Formation energy, density and mean nearest-neighbour distance across crystals of space group Pmma that contain tungsten

We now look at 8 crystals of space group Pmma that contain tungsten. Their formation energy, density and mean nearest-neighbour distance, as given below, come from PBEsol calculations carried out in VASP. The mean atomic mass is not a calculated result. It follows directly from the chemical formula.

| crystal | formation energy (eV/atom) | mean atomic mass (u) | density (g/cm³) | mean nearest-neighbour distance (Å) |
|---|---|---|---|---|
| CrWO6 | −1.785 | 41 | 5.05 | 1.7321 |
| WGeO5 | −1.738 | 48 | 6.57 | 1.8340 |
| VWB4 | −0.454 | 46 | 9.35 | 1.9276 |
| TiCo4W | −0.173 | 78 | 11.09 | 2.4267 |
| Nb3W | −0.028 | 116 | 11.34 | 2.7759 |
| ZrHfV2W2 | −0.100 | 123 | 12.12 | 2.7566 |
| WMo3 | −0.004 | 118 | 12.67 | 2.7149 |
| RuW | 0.074 | 142 | 16.24 | 2.6752 |

There is a general tendency for the formation energy to be higher in crystals whose density is higher. Compare ZrHfV2W2 with Nb3W. Although the density of ZrHfV2W2 (12.12 g/cm³) is higher than that of Nb3W (11.34 g/cm³), the formation energy of ZrHfV2W2 (−0.100 eV/atom) is lower than that of Nb3W (−0.028 eV/atom). For the formation energy, the two extremes are RuW, at 0.074 eV/atom, and CrWO6, at −1.785 eV/atom.